**Point defects in crystals that contain oxygen and their calculated change in volume per atom, gap between filled and empty levels, maximum atomic spin moment and distance to the site's neighbours**

The following table gives calculated values of change in volume per atom, gap between filled and empty levels, maximum atomic spin moment and distance to the site's neighbours for 8 point defects in crystals that contain oxygen. The calculations were carried out in VASP at the r2SCAN level.

| crystal | crystal structure | defect | change in volume (%) | gap between filled and empty levels (eV) | max. spin moment of an atom (μB) | mean distance to neighbours (Å) |
|---|---|---|---|---|---|---|
| VCrO4 | Cmcm | 25% Hf | 1.9 | 0.000 | 2.7 | 1.926 |
| Zn3CdO4 | Pm | Cu-doped, cell of 32 atoms | −0.2 | 0.403 | 0.7 | 1.999 |
| K2MoO4 | C2/m | Sr-doped, cell of 28 atoms | −0.9 | 0.257 | 0.6 | 2.574 |
| Li2O | R-3m | 25% N, +2% biaxial strain in the (111) plane | 3.2 | 0.000 | 0.6 | 2.044 |
| K2WO4 | C2/m | Ta-doped, cell of 28 atoms | 1.1 | 0.433 | 0.6 | 1.863 |
| YAl3O6 | R3 | 16.7% Ge | 6.9 | 0.415 | 0.3 | 2.172 |
| BaTiB2O6 | R-3 | Sb-doped, cell of 40 atoms | 2.9 | 0.260 | 0.3 | 2.089 |
| KPTeH2O3 | Cm | Ge-doped, cell of 32 atoms | 2.1 | 0.000 | 0.2 | 1.797 |

No evident connection between the gap between filled and empty levels and the distance to the site's neighbours can be read from the table.